For 11 crystals of space group P-1 that contain oxygen, the lattice parameter a and lattice parameter b were computed with PBE in GPAW, and the results appear in the table.

| crystal | a (Å) | b (Å) |
|---|---|---|
| MnAlO3 | 4.83 | 4.964 |
| HfSiSn2O8 | 4.98 | 5.022 |
| HfSi2GeO8 | 4.48 | 5.283 |
| SiGe2SnO8 | 4.53 | 5.363 |
| Hf2SiGeO8 | 4.66 | 5.457 |
| BiSbP2O10 | 5.35 | 5.558 |
| VBi2SbO8 | 4.89 | 5.575 |
| CaFe2O4 | 5.74 | 5.787 |
| NaZnP2HO7 | 6.59 | 6.626 |
| Rb4SnO4 | 6.91 | 6.915 |
| Al2SnO5 | 5.83 | 7.566 |

No crystal in the table exceeded the lattice parameter b of Al2SnO5, which came to 7.566 Å, and none fell below the 4.964 Å of MnAlO3. The lattice parameter a and the lattice parameter b tended to go up together in this table. Not every pair followed this tendency. HfSiSn2O8 had the larger lattice parameter a (4.98 Å against 4.66 Å for Hf2SiGeO8), yet its lattice parameter b was smaller: 5.022 Å against 5.457 Å. MnAlO3 and HfSi2GeO8 likewise went against the trend. With 4.83 Å, MnAlO3 had a larger lattice parameter a than HfSi2GeO8 with 4.48 Å, while the lattice parameter b of MnAlO3, 4.964 Å, was smaller than that of HfSi2GeO8, 5.283 Å. Although the lattice parameter a of CaFe2O4 (5.74 Å) was close to that of Al2SnO5 (5.83 Å), their lattice parameters b differed markedly, at 5.787 Å and 7.566 Å. The 4 crystals that contain silicon had a mean lattice parameter b of 5.281 Å, the rest one of 6.142 Å.